The table lists the density and bulk modulus of 17 crystals that contain tellurium. We calculate all values with PET-OMat-S in UPET 0.3.1.

\begin{tabular}{lrrr}
\hline
crystal & structure & density (g/cm³) & bulk modulus (GPa) \\
\hline
Zn6TeSe4S & P3m1 & 5.00 & 54.07 \\
ZnCd2Te2Se & I-4m2 & 5.42 & 39.43 \\
AlCuTe2 & I-42d & 5.13 & 49.99 \\
In2TeC & R3m & 5.98 & 44.02 \\
Mg5TeSe2S2 & I-4m2 & 2.93 & 45.21 \\
ZnHgTeS & P3m1 & 6.27 & 44.88 \\
TaCuAg2Te2S2 & Cmm2 & 5.73 & 25.49 \\
MgAg2SiTe4 & I-4 & 5.05 & 38.62 \\
Ba2MgTeO6 & Fm-3m & 6.20 & 109.73 \\
Ge2BiSb3Te8 & Cm & 6.59 & 30.64 \\
HfTi2Te3 & P-62c & 8.17 & 91.65 \\
Zn7CdTe4Se2S2 & Pm & 5.11 & 48.50 \\
Al3In5Te8 & C2 & 5.38 & 19.68 \\
GePbTeSe & P4/mmm & 6.81 & 45.91 \\
Zn5FeTe6 & P3m1 & 5.38 & 41.66 \\
Mg4Cd4Te7Se & P3m1 & 4.57 & 35.53 \\
Zn4TeSeS2 & P-4m2 & 4.75 & 56.68 \\
\hline
\end{tabular}

The density does not follow the bulk modulus in any clear way here. With a bulk modulus of 45.21 GPa for Mg5TeSe2S2 and 45.91 GPa for GePbTeSe, the two crystals are almost equal in this respect, yet the density is 2.93 g/cm³ for Mg5TeSe2S2 and 6.81 g/cm³ for GePbTeSe. Averaged over the 4 crystals that contain magnesium, the density is 4.69 g/cm³. For the remaining crystals, the mean is 5.82 g/cm³.